# Results for crystals that contain germanium: density and volume per atom

Using VASP, LAK calculations were carried out for 10 crystals that contain germanium. The table holds their calculated density and volume per atom. The mean atomic mass in the table was not a calculated result but followed from the formula.

| crystal | mean atomic mass (u) | density (g/cm³) | volume per atom (Å³) |
|---|---|---|---|
| Rb2PtGe2 (P-3m1) | 102 | 3.9 | 43.6 |
| GeSb2S4 (R-3m) | 63 | 4.3 | 24.7 |
| Si2Ge2SnC (I-4m2) | 55 | 4.6 | 19.9 |
| Ti2Si3Ge (C222) | 42 | 4.8 | 14.6 |
| Ti2SiGe (Pmmm) | 49 | 5.2 | 15.6 |
| VGe (P2_13) | 62 | 7.0 | 14.6 |
| NbGe (P2_13) | 83 | 7.9 | 17.5 |
| NiRuSiGe (P4mm) | 65 | 8.4 | 12.9 |
| HfTaV2Ge2 (P4mm) | 101 | 10.3 | 16.3 |
| Ni2Pt2SiGe (P4mm) | 101 | 12.4 | 13.6 |

The highest density in the table belonged to Ni2Pt2SiGe (12.4 g/cm³), the lowest to Rb2PtGe2 (3.9 g/cm³). In general, the volume per atom was smaller where the density was higher.

NbGe (density 7.9 g/cm³, volume per atom 17.5 Å³) and Ti2Si3Ge (density 4.8 g/cm³, volume per atom 14.6 Å³) did not fit: the crystal with the higher density had the larger volume per atom. NbGe came out denser than Ti2Si3Ge while occupying more volume per atom. Its atoms weighed 83 u on average against 42 u for Ti2Si3Ge, and with density given by mean atomic mass over volume per atom, that accounted for the result. The comparison of HfTaV2Ge2 with VGe also went against the tendency: with the higher density of the two (10.3 g/cm³ against 7.0 g/cm³), HfTaV2Ge2 still had the larger volume per atom (16.3 Å³ against 14.6 Å³). Density is mean atomic mass divided by volume per atom. For HfTaV2Ge2 the larger volume per atom was outweighed by heavier atoms, 101 u on average compared with 62 u for VGe, so HfTaV2Ge2 was the denser of the two.